### Maximum gap near the Fermi level and maximum atomic spin moment of gold-doped crystals

Listed are 7 gold-doped crystals. For each, maximum gap near the Fermi level and maximum atomic spin moment were calculated with PBE, using CP2K.

| crystal | crystal structure | defect | max. gap near the Fermi level (eV) | max. spin moment of an atom (μB) |
|---|---|---|---|---|
| NiO | R-3m | Au-doped, −3% biaxial strain in the (0001) plane, cell of 28 atoms | 0.2 | 1.5 |
| MgZn2CdO4 | Pm | Au-doped, cell of 32 atoms | 0.5 | 0.3 |
| MgSn2O3 | P2_1/m | Au-doped, cell of 24 atoms | 0.5 | 0.5 |
| MgRh2O4 | spinel | Au-doped, cell of 56 atoms | 0.5 | 0.1 |
| NaYZnN2 | I4mm | Au-doped, cell of 25 atoms | 0.8 | 0.5 |
| HgSO4 | – | Au-doped, sheet, cell of 24 atoms | 1.3 | 0.5 |
| Zn2SiO4 | I-42d | Au-doped, cell of 28 atoms | 1.4 | 0.5 |

Maximum atomic spin moment and maximum gap near the Fermi level show no clear relation in this table. Of all entries, Au-doped Zn2SiO4 has the largest maximum gap near the Fermi level, at 1.4 eV, and Au-doped NiO the smallest, at 0.2 eV. The 3 crystals that contain magnesium have a mean maximum gap near the Fermi level of 0.5 eV. For the others, the mean is 0.9 eV.